Crystals of space group P6_3/mmc that contain hydrogen: lattice parameters a

For 6 crystals of space group P6_3/mmc that contain hydrogen we computed the lattice parameters a with PBEsol in Quantum ESPRESSO, and the results are collected in the table. The mean atomic mass in the table is not a result of the calculations but follows directly from the formula.

| crystal | a (Å) | mean atomic mass (u) |
|---|---|---|
| LiH | 3.24 | 3.97 |
| CaHCl | 3.78 | 25.51 |
| SrHCl | 4.07 | 41.36 |
| BaH2 | 4.39 | 46.45 |
| BaHCl | 4.41 | 57.93 |
| PbHCl | 3.94 | 81.22 |

BaHCl has the largest lattice parameter a in the table, at 4.41 Å, and LiH has the smallest lattice parameter a, at 3.24 Å. There is a tendency in the table: a higher mean atomic mass mostly comes with a larger lattice parameter a. An example that breaks the trend is PbHCl, which has a higher mean atomic mass than BaH2 (81.22 u and 46.45 u) but a lattice parameter a that is smaller (3.94 Å and 4.39 Å). The lattice parameter a rises step by step in the series CaHCl 3.78 Å, SrHCl 4.07 Å, BaHCl 4.41 Å, where only one element changes, each time to the one below it in the same group.